For 6 crystals of space group P2/m that contain germanium, we calculated the mean nearest-neighbour distance, lattice parameter b and lattice parameter c with GFN1-xTB, using tblite. The results are collected in the following table.

```
crystal  mean nearest-neighbour distance (Å)   b (Å)    c (Å)
Si3Ge                                  2.431  3.9866   6.8804
SiGe3                                  2.472  4.0483   7.0052
Ge5Sn                                  2.500  4.1718  10.1831
Ge3Sn                                  2.497  4.1971   7.2314
SiGeSn2                                2.559  4.2389   7.4402
GeSn3                                  2.637  4.4756   7.6951
```

Ge5Sn has the largest lattice parameter c of all entries (10.1831 Å), while Si3Ge has the smallest (6.8804 Å). On the whole, a larger mean nearest-neighbour distance tends to come with a larger lattice parameter c. This does not hold for SiGeSn2 and Ge5Sn. The mean nearest-neighbour distance of SiGeSn2 is larger (2.559 Å against 2.500 Å), but its lattice parameter c of 7.4402 Å is smaller than the 10.1831 Å of Ge5Sn.